# Crystals of space group I-4 that contain nitrogen and their formation energy and mean nearest-neighbour distance

Here you find calculated formation energy and mean nearest-neighbour distance for 9 crystals of space group I-4 that contain nitrogen. The method is PET-OMAD-S, and the program is UPET 0.3.1. The mean atomic mass does not come from the calculations. You can get it from the formula alone.

| crystal | mean atomic mass (u) | formation energy (eV/atom) | mean nearest-neighbour distance (Å) |
|---|---|---|---|
| MgIn2GeN4 | 47.83 | −0.3350 | 1.9749 |
| ZrSiGe2N4 | 40.07 | −0.3635 | 1.9342 |
| MgGa2GeN4 | 36.55 | −0.6256 | 1.9196 |
| SiGe5N8 | 35.95 | −0.3193 | 1.8068 |
| TiSiGe2N4 | 34.66 | −0.3904 | 1.9098 |
| Ca2TiGeN4 | 32.09 | −1.0940 | 2.0103 |
| MgAl2GeN4 | 25.87 | −1.0541 | 1.9089 |
| Li3TlH8N4 | 18.08 | −0.4279 | 1.3346 |
| Li3AgH8N4 | 12.05 | −0.4146 | 1.3085 |

The mean nearest-neighbour distance is largest for Ca2TiGeN4 (2.0103 Å) and smallest for Li3AgH8N4 (1.3085 Å). Crystals with a larger mean nearest-neighbour distance tend to have a higher mean atomic mass as well. Take Ca2TiGeN4 and MgGa2GeN4. The mean nearest-neighbour distance of Ca2TiGeN4 is larger (2.0103 Å vs. 1.9196 Å), but its mean atomic mass is lower (32.09 u vs. 36.55 u). This goes against the trend.